## Density and mean nearest-neighbour distance of crystals of space group C2/m

Below are 16 crystals of space group C2/m. Their density and mean nearest-neighbour distance were calculated with PBEsol. The program was GPAW. The mean atomic mass is not a result of the calculations. It follows from the formula.

| crystal | density (g/cm³) | mean atomic mass (u) | mean nearest-neighbour distance (Å) |
|---|---|---|---|
| TiNb2VSe8 | 6.217 | 76 | 2.508 |
| Ti2W3Si4 | 9.787 | 84 | 2.563 |
| CuAu2Sn3 | 10.651 | 136 | 2.709 |
| CaAl2Ga2 | 3.804 | 47 | 2.684 |
| Li2ScAg2 | 5.461 | 55 | 2.702 |
| WMo | 14.978 | 140 | 2.715 |
| Al8Ge3C3 | 3.510 | 34 | 2.102 |
| Li9Al4 | 1.316 | 13 | 2.694 |
| Cd2P3 | 5.117 | 64 | 2.371 |
| Hf3SiO8 | 8.477 | 58 | 1.918 |
| Ge5Sn2Te7 | 6.538 | 107 | 2.948 |
| NbAsP | 6.649 | 66 | 2.486 |
| Hf2In2O7 | 7.028 | 64 | 1.994 |
| Pb4TeSe2S | 8.287 | 143 | 3.026 |
| Na6CdSn2 | 3.163 | 54 | 3.031 |
| Na2LiY3S6 | 3.328 | 43 | 2.735 |

Compare the mean atomic mass with the mean nearest-neighbour distance. No clear pattern appears. The mean nearest-neighbour distance ranges from 1.918 Å for Hf3SiO8 to 3.031 Å for Na6CdSn2.

Whether all of these crystals can be made is not answered by such calculations. Some of them have only been studied on paper.